The table lists the calculated minimum optical phonon frequency, Young's modulus, Debye temperature and mean nearest-neighbour distance of 8 crystals that contain cobalt. All values were obtained with PET-OMat-S in UPET 0.3.1.

```
crystal,min. optical phonon at Γ (cm⁻¹),Young's modulus (GPa),elastic Debye temperature (K),mean nearest-neighbour distance (Å)
TiCo6Si3Pb3 (P3m1),-113,104.47,272.40,2.480
Co2NiRuSi8 (Cmmm),59,120.43,412.01,2.341
CoAg2Au (Pmm2),61,81.12,207.38,2.805
Fe2CoPd3 (Amm2),61,124.61,301.87,2.592
Al3CoNiPt (P4mm),76,171.27,392.22,2.522
TiAl2CoCu2 (Amm2),86,91.01,332.07,2.499
Co7Rh (Fmmm),120,221.65,448.30,2.468
CoRhRu (Imm2),158,343.47,494.91,2.580
```

The Debye temperature ranges from 207.38 K for CoAg2Au to 494.91 K for CoRhRu. The Young's moduli and Debye temperatures in the table are broadly correlated: crystals with a higher Young's modulus mostly show a higher Debye temperature. An exception to this trend is TiCo6Si3Pb3: its Young's modulus is higher than that of TiAl2CoCu2 (104.47 GPa vs 91.01 GPa), yet its Debye temperature is lower (272.40 K vs 332.07 K). The phonon frequencies are tabulated with imaginary modes given as negative numbers. If one of these occurs, the structure is not stable in this form.